Crystals that contain arsenic: mean nearest-neighbour distance, formation energy and density

The rows hold 11 crystals that contain arsenic. Their mean nearest-neighbour distance, formation energy and density are calculated values, obtained with PET-OMat-S in UPET. The mean atomic mass was not computed. It is read off the chemical formula.

```
crystal       structure  mean nearest-neighbour distance (Å)  formation energy (eV/atom)  mean atomic mass (u)  density (g/cm³)
Na4ZnHg3As4       I-42m                                2.844                      -0.211                  88.2              6.1
CrCuAsBr            R3m                                2.412                      -0.024                  67.6              5.4
In8AsP7              R3                                2.561                      -0.105                  75.6              5.1
AlIn5As6           Pmm2                                2.611                      -0.268                  87.6              5.1
In5As2P3             Cm                                2.599                      -0.228                  81.7              4.9
B5As2N3            Imm2                                1.661                      -0.212                  24.6              4.7
Al2GaBSb2As2         Cm                                2.358                      -0.066                  66.0              4.6
Cs3As2I9          P-3m1                                3.123                      -0.947                 120.8              4.3
Sc2AgAsSe2        I-4m2                                2.616                      -0.945                  71.8              4.2
B3AsPN             P3m1                                1.811                      -0.033                  25.4              4.0
B4AsP3            I-42m                                1.981                      -0.311                  26.4              3.6
```

Sort the rows by mean nearest-neighbour distance, and the mean atomic mass mostly rises along with it. Sc2AgAsSe2 breaks the tendency. With 2.616 Å, its mean nearest-neighbour distance is larger than the 2.599 Å of In5As2P3. Its mean atomic mass of 71.8 u is lower than the 81.7 u of In5As2P3. The largest mean nearest-neighbour distance belongs to Cs3As2I9 (3.123 Å), and the smallest mean nearest-neighbour distance to B5As2N3 (1.661 Å).